### Calculated density of states near the Fermi level and mean nearest-neighbour distance for crystals of space group C2/m

Calculated values of the density of states near the Fermi level and mean nearest-neighbour distance for 11 crystals of space group C2/m are collected in the table. The calculations used PBE in CP2K 2026.2.

| crystal | DOS within 0.2 eV of the Fermi level (states/eV per atom) | mean nearest-neighbour distance (Å) |
|---|---|---|
| CrAsP | 0.311 | 2.3783 |
| Co2PdPt | 1.110 | 2.6478 |
| Sr2ZrCN4 | 0.428 | 2.1460 |
| LaYRu4P4 | 0.409 | 2.5042 |
| Ta2Mo2CN3 | 0.228 | 2.1683 |
| W7Mo | 0.484 | 2.7475 |
| TiAl | 0.679 | 2.7627 |
| InCuSe2 | 0.508 | 2.6957 |
| Ta3Te4 | 0.524 | 2.7968 |
| WMoSi4 | 0.089 | 2.6074 |
| Si3C2 | 0.141 | 1.8948 |

A higher density of states near the Fermi level mostly goes with a larger mean nearest-neighbour distance in this table. The tendency does not hold for Sr2ZrCN4 and WMoSi4: Sr2ZrCN4 has the higher density of states near the Fermi level, 0.428 states/eV per atom against 0.089 states/eV per atom, but a smaller mean nearest-neighbour distance, 2.1460 Å against 2.6074 Å. A second exception involves Co2PdPt and W7Mo. Co2PdPt has the higher density of states near the Fermi level (1.110 states/eV per atom against 0.484 states/eV per atom), yet its mean nearest-neighbour distance of 2.6478 Å is smaller than the 2.7475 Å found for W7Mo. Of all the crystals listed, Ta3Te4 has the largest mean nearest-neighbour distance (2.7968 Å) and Si3C2 the smallest (1.8948 Å).